Using UPET 0.3.1 with PET-OMat-S, we computed formation energy, volume per atom and density for 15 crystals that contain lithium. The values follow. The mean atomic mass is taken from the formula rather than computed.

| crystal | formation energy (eV/atom) | volume per atom (Å³) | mean atomic mass (u) | density (g/cm³) |
|---|---|---|---|---|
| Na3LiCl4 (P-43m) | -1.903 | 27.8 | 27 | 1.62 |
| NaLi2S3 (Amm2) | -0.861 | 19.4 | 22 | 1.90 |
| CsK3Li2La2Cl12 (P-4m2) | -2.266 | 30.6 | 48 | 2.63 |
| LiGaS2 (R3m) | -0.923 | 20.6 | 35 | 2.84 |
| Li2CuCl3 (P-3m1) | -1.417 | 16.9 | 31 | 3.01 |
| LiAg2PS4 (I-42m) | -0.439 | 21.6 | 48 | 3.66 |
| LiZr (P4/nmm) | 0.080 | 21.7 | 49 | 3.75 |
| BaLiGaP2 (I-4m2) | -0.808 | 21.6 | 55 | 4.24 |
| BaLiAs (P-6m2) | -0.940 | 27.6 | 73 | 4.39 |
| LiScTe2 (R-3m) | -1.185 | 26.2 | 77 | 4.87 |
| LiAuSi2B2 (P-3m1) | 0.182 | 13.5 | 47 | 5.79 |
| NaLiBi2Te4 (Pmma) | -0.478 | 32.0 | 120 | 6.22 |
| LiBiSe2 (R-3m) | -0.717 | 24.6 | 93 | 6.31 |
| LiNdMgHg (F-43m) | -0.250 | 24.3 | 94 | 6.44 |
| LiInAg2 (Heusler) | -0.242 | 18.4 | 84 | 7.62 |

- The highest density belongs to LiInAg2 (7.62 g/cm³), the lowest to Na3LiCl4 (1.62 g/cm³).
- Broadly, a crystal with a higher density also has a higher mean atomic mass.
- One case against the tendency is LiAuSi2B2 versus LiZr: density 5.79 g/cm³ against 3.75 g/cm³, but mean atomic mass 47 u against 49 u, so the mean atomic mass of LiAuSi2B2 is lower.
- LiZr has the heavier atoms, yet it is less dense than LiAuSi2B2. This is because each atom takes up more room (21.7 Å³ against 13.5 Å³).
- For the 3 entries that contain chlorine, the mean density comes to 2.42 g/cm³, compared with 4.84 g/cm³ for the rest.